# Lattice parameter c, minimum direct gap and lattice parameter b for a set of crystals of space group Cmcm that contain chlorine

The table covers 7 crystals of space group Cmcm that contain chlorine. Each row gives lattice parameter c, minimum direct gap and lattice parameter b as calculated with r2SCAN+D3(BJ), using VASP.

| crystal | c (Å) | minimum direct gap (eV) | b (Å) |
|---|---|---|---|
| AgBiCl2O | 8.6428 | 1.619 | 13.4135 |
| LiBiSCl2 | 9.0845 | 2.822 | 12.2636 |
| CuBiSeCl2 | 8.6826 | 0.871 | 12.7133 |
| CuBiCl2O | 8.6032 | 0.370 | 12.1881 |
| CuBiSCl2 | 8.4731 | 0.803 | 12.5538 |
| CuBiTeCl2 | 8.9805 | 1.413 | 13.2028 |
| AgBiSCl2 | 8.7220 | 1.334 | 13.6187 |

CuBiSCl2 has the smallest lattice parameter c, 8.4731 Å, and LiBiSCl2 the largest, 9.0845 Å. I see a tendency for the minimum direct gap to be larger in crystals whose lattice parameter c is larger. Compare AgBiSCl2 with AgBiCl2O. The lattice parameter c is 8.7220 Å for AgBiSCl2 and 8.6428 Å for AgBiCl2O. The minimum direct gap is 1.334 eV and 1.619 eV. So AgBiSCl2 has the larger lattice parameter c and yet the smaller minimum direct gap. With one element going down a group (CuBiSCl2 8.4731 Å, CuBiSeCl2 8.6826 Å, CuBiTeCl2 8.9805 Å), the lattice parameter c rises step by step.